Formation energy, density and minimum optical phonon frequency of crystals of space group Amm2

For this exercise we computed the formation energy, density and minimum optical phonon frequency of 8 crystals of space group Amm2 with MACE-MPA-0, using MACE, and collected the results in the following table. The mean atomic mass is included for comparison. It follows from the formula rather than from any calculation.

```
crystal	formation energy (eV/atom)	mean atomic mass (u)	density (g/cm³)	min. optical phonon at Γ (cm⁻¹)
KLuTi2O6	-3.121	40.6	5.5	30.9
ZrGeO3	-2.434	42.4	4.8	-257.5
GaInB2N4	-0.225	32.8	5.8	117.5
La4Se3S2O2	-2.236	80.8	5.4	-115.4
PdPt3Si4	-0.584	100.5	11.6	76.8
Ta3W2N5	-0.736	98.1	15.6	66.2
NaLuTi2O6	-3.110	39.0	5.4	28.9
RbLuTi2O6	-3.078	45.2	6.0	16.8
```

As for the minimum optical phonon frequency, the two ends of the range are marked by GaInB2N4 with 117.5 cm⁻¹ and by ZrGeO3 with −257.5 cm⁻¹. Crystals with a higher density tend to have a higher minimum optical phonon frequency as well. You can see an exception in Ta3W2N5 and GaInB2N4: Ta3W2N5 has the higher density of the two, 15.6 g/cm³ compared with 5.8 g/cm³, and still its minimum optical phonon frequency (66.2 cm⁻¹) is lower than that of GaInB2N4 (117.5 cm⁻¹). A useful series is NaLuTi2O6 28.9 cm⁻¹, KLuTi2O6 30.9 cm⁻¹, RbLuTi2O6 16.8 cm⁻¹. Only one element changes, moving down a group, but the minimum optical phonon frequency neither rises nor falls all the way. The 5 crystals that contain oxygen have a mean minimum optical phonon frequency of −59.3 cm⁻¹, while the others average 86.8 cm⁻¹.

The phonon table follows the common convention of printing imaginary frequencies as negative numbers. A structure with one or more of them is not stable in the form that was calculated.